# Computed minimum direct gap, surface energy and ionisation energy for films with (11-20) faces

The table lists the minimum direct gap, surface energy and ionisation energy of 9 films with (11-20) faces, as calculated with PBEsol+D3 in SIESTA.

| crystal | crystal structure | film | minimum direct gap (eV) | surface energy (J/m²) | ionisation energy (eV) |
|---|---|---|---|---|---|
| GaInSb2(11-20) | P3m1 | 6.8 Å | 0.962 | 0.586 | 4.825 |
| InN(11-20) | wurtzite | 9.0 Å | 0.564 | 1.644 | 5.392 |
| MgZnSe2(11-20) | R3m | 8.2 Å | 2.487 | 0.667 | 6.024 |
| CdS(11-20) | wurtzite | 4.1 Å | 2.600 | 0.574 | 6.102 |
| CdTe(11-20) | wurtzite | 9.2 Å | 1.882 | 0.386 | 5.352 |
| Zn3Te2Se(11-20) | P3m1 | 4.3 Å | 2.674 | 0.459 | 5.541 |
| MgGeN2(11-20) | P3m1 | 8.0 Å | 0.732 | 1.550 | 4.749 |
| CdO(11-20) | wurtzite | 7.2 Å | 0.825 | 1.190 | 6.008 |
| LaAuO2(11-20) | R-3m | 7.8 Å | 2.582 | 1.102 | 4.009 |

In general, the minimum direct gap is smaller where the surface energy is higher. Not all crystals follow this pattern. For CdS(11-20), the surface energy is 0.574 J/m² and thus higher than the 0.386 J/m² of CdTe(11-20), while the minimum direct gap of CdS(11-20) (2.600 eV) is larger than that of CdTe(11-20) (1.882 eV). The surface energy ranges from 0.386 J/m² for CdTe(11-20) to 1.644 J/m² for InN(11-20).